Calculated degree of spin polarisation near the Fermi level and maximum atomic spin moment of crystals of three elements

For 17 crystals of three elements I calculated the degree of spin polarisation near the Fermi level and maximum atomic spin moment with r2SCAN, using VASP 6.6.1, and the following table sets out the results. The crystal structures had been relaxed beforehand with a different method, PBE+D3(BJ). The mean atomic mass is taken from the formula, so it is not a calculated result like the rest of the table.

```
crystal   structure  mean atomic mass (u)  degree of spin polarisation (%)  max. spin moment of an atom (μB)
Li2VF6        P-3m1                  19.9                              100                               1.0
VPtS4          P2/m                  62.4                               65                               1.3
Re2TeSe3       P3m1                 122.8                               33                               0.9
VReSe4        P-6m2                  92.2                                7                               0.9
VSnSe4        P-3m1                  80.9                               71                               1.5
VSbTe4        P-6m2                 113.9                               22                               1.3
Fe4Te3S        Pmm2                  79.8                               24                               2.6
BeCuCl4       P-4m2                  35.7                               80                               0.5
VSnSe4         C2/m                  80.9                               50                               1.4
VMoSe4        P-6m2                  77.1                               43                               1.1
VPtTe4         P2/m                 126.1                               24                               1.9
VWO4          P-6m2                  49.8                               58                               0.8
ReWSe4        P-6m2                 114.3                               75                               0.9
NiIrCl6          C2                  58.0                               91                               1.4
HfVTe4         P2/m                 123.3                               43                               1.8
TiPtTe4        P2/m                 125.6                               40                               0.2
ZnCuCl4       P-4m2                  45.1                               94                               0.5
```

If we sort the table by degree of spin polarisation near the Fermi level, VReSe4 comes at one end with 7 % and Li2VF6 at the other with 100 %. On the whole, crystals with a higher degree of spin polarisation near the Fermi level have a lower mean atomic mass, though the rule is not strict. Not every pair fits. For ReWSe4 and VMoSe4 the degree of spin polarisation near the Fermi level is 75 % and 43 %, the mean atomic mass 114.3 u and 77.1 u, so ReWSe4 has the higher mean atomic mass in spite of its higher degree of spin polarisation near the Fermi level. Likewise, TiPtTe4 has a higher degree of spin polarisation near the Fermi level than VReSe4, at 40 % compared with 7 %, while its mean atomic mass, 125.6 u, is higher than that of VReSe4, which is 92.2 u. If I average the degree of spin polarisation near the Fermi level over the 3 crystals that contain chlorine, I get 88 %. For the rest the mean is 47 %.